# Computed change in volume per atom and distance to the site's neighbours for point defects in crystals that contain fluorine

This table covers 10 point defects in crystals that contain fluorine. For each crystal it gives the change in volume per atom and distance to the site's neighbours. The values come from calculations with PET-OMat-S in UPET.

\begin{tabular}{lrrrr}
\hline
crystal & crystal structure & defect & change in volume (\%) & mean distance to neighbours (Å) \\
\hline
RbCOF3 & P2\_1/c & 12.5\% Ca & -2.71 & 3.0495 \\
CaF2 & fluorite & Se-doped, cell of 24 atoms & 9.23 & 2.6717 \\
BaF2 & fluorite & Pb-doped, cell of 24 atoms & -1.65 & 2.6458 \\
Y2PF3 & Cmmm & C-doped, cell of 24 atoms & -3.82 & 2.5324 \\
Na4LiF5 & R-3m & K-doped, cell of 30 atoms & 4.02 & 2.5103 \\
Rb2KAlF6 & Fm-3m & Na-doped, cell of 40 atoms & -2.79 & 2.4780 \\
KMgF3 & cubic perovskite & Bi-doped, cell of 35 atoms & 8.27 & 2.3205 \\
YAgF4 & R-3m & Hf-doped, cell of 24 atoms & 2.40 & 2.1539 \\
Mg3NiF8 & P2/m & 6.25\% O & 0.75 & 2.0563 \\
CdCuF4 & I4/mcm & Cr-doped, cell of 24 atoms & 1.04 & 1.9987 \\
\hline
\end{tabular}

No crystal in the table has a change in volume per atom above that of Se-doped CaF2, which is 9.23 %. No crystal has one below that of C-doped Y2PF3, which is -3.82 %. Compare the change in volume per atom with the distance to the site's neighbours. No clear pattern appears.